# Volume per atom and lattice thermal conductivity at 300 K across crystals that contain selenium

The table below lists the volume per atom and lattice thermal conductivity at 300 K of 7 crystals that contain selenium, all calculated with PBEsol in VASP.

| crystal | volume per atom (Å³) | lattice thermal conductivity at 300 K (W/(m K)) |
|---|---|---|
| Cd4Te3Se (P-43m) | 32.656 | 4.51 |
| ZnCd2SeS2 (I-4m2) | 23.851 | 5.85 |
| Zn3CdSe4 (P-4m2) | 23.765 | 7.77 |
| OsSe2 (Pnnm) | 18.271 | 33.25 |
| Li8Se3S (Pm-3m) | 16.895 | 7.30 |
| Be8Se5S3 (I-4m2) | 15.860 | 60.55 |
| FeSeS (P2_12_12) | 14.511 | 21.39 |

There is a general tendency for the lattice thermal conductivity at 300 K to be lower when the volume per atom is larger, but it is a tendency, not a strict rule. Zn3CdSe4 and Li8Se3S go against the trend. The volume per atom is larger for Zn3CdSe4 (23.765 Å³ versus 16.895 Å³), but the lattice thermal conductivity at 300 K of Zn3CdSe4 (7.77 W/(m K)) is higher than that of Li8Se3S (7.30 W/(m K)). Splitting the table helps here: 3 crystals contain cadmium, with a mean lattice thermal conductivity at 300 K of 6.04 W/(m K), while the others average 30.62 W/(m K). The lattice thermal conductivity at 300 K ranges from 4.51 W/(m K) for Cd4Te3Se up to 60.55 W/(m K) for Be8Se5S3.